The following table gathers the change in volume per atom and distance to the site's neighbours of 16 point defects in crystals that contain silicon. All values come from calculations with PET-OMat-S, carried out in UPET.

```
crystal     crystal structure                      defect  change in volume (%)  mean distance to neighbours (Å)
Si3N4                  P6_3/m                     6.25% O                 0.051                             1.81
SiO2                   rutile                    12.5% Al                 1.850                             1.87
TiSi2C3                P6_3mc                     16.7% N                -1.611                             1.95
Si5SnC6                  P3m1   B-doped, cell of 48 atoms                 1.016                             1.96
SiC                       R3m                    14.3% Ga                 2.941                             2.02
Si5Ge2C3                 Imm2                      10% Ga                 0.702                             2.06
HfTi2Si3C6               P31m                     5.56% B                 0.685                             2.08
Si6Ge7Sn                   C2                     8.33% B                -3.017                             2.15
CdSiP2                  I-42d  Ga-doped, cell of 32 atoms                 1.007                             2.36
Co3NiSi8                 Pmmm  Ga-doped, cell of 24 atoms                 1.532                             2.41
SiGe7                      Cm  Mn-doped, cell of 32 atoms                 0.413                             2.45
Ti3V2Si3             P6_3/mcm  Mn-doped, cell of 32 atoms                -1.034                             2.50
MnCo2Si               Heusler  Sb-doped, cell of 32 atoms                 2.741                             2.54
Ni4Si3Ge                 Pmm2                    16.7% As                 2.533                             2.56
HfTiSi2                Pmc2_1                    12.5% Ta                -0.025                             2.72
Ti4Si3Ge                 Pmmm                      25% Nb                 2.459                             2.83
```

Of the crystals in the table, SiC with 14.3% Ga has the largest change in volume per atom, 2.941 %, and Si6Ge7Sn with 8.33% B the smallest, -3.017 %. The distance to the site's neighbours does not appear to follow the change in volume per atom in any clear way across this table.